Films with (001) faces compared by surface energy and mean nearest-neighbour distance

Below are 12 films with (001) faces with their surface energy and mean nearest-neighbour distance, all computed at the PET-OMat-S level using UPET 0.3.1.

| crystal | crystal structure | film | surface energy (J/m²) | mean nearest-neighbour distance (Å) |
|---|---|---|---|---|
| ZrTa2C3(001) | Immm | 14.5 Å | 3.405 | 2.22 |
| Mn(001) | fcc | 3.5 Å | 2.356 | 2.51 |
| Ni2Si(001) | Pnma | 14.0 Å | 2.119 | 2.30 |
| Co2Ir(001) | C2/c | 10.4 Å | 2.102 | 2.53 |
| TiAlW(001) | Fmm2 | 7.0 Å | 2.098 | 2.66 |
| IrSi(001) | Pnma | 9.5 Å | 1.941 | 2.38 |
| Nb4O5(001) | P4_2/nmc | 4.8 Å | 1.669 | 2.03 |
| Ta3N5(001) | Cmcm | 10.3 Å | 1.624 | 1.96 |
| Au4Pd(001) | C2/m | 18.0 Å | 0.865 | 2.83 |
| Li(001) | fcc | 15.1 Å | 0.437 | 3.05 |
| KIO4(001) | I4_1/a | 9.7 Å | 0.143 | 1.98 |
| PbTe(001) | rock salt | 19.3 Å | 0.113 | 3.11 |

In this set, the surface energy is highest for ZrTa2C3(001) (3.405 J/m²) and lowest for PbTe(001) (0.113 J/m²). Within this set, surface energy and mean nearest-neighbour distance appear unrelated.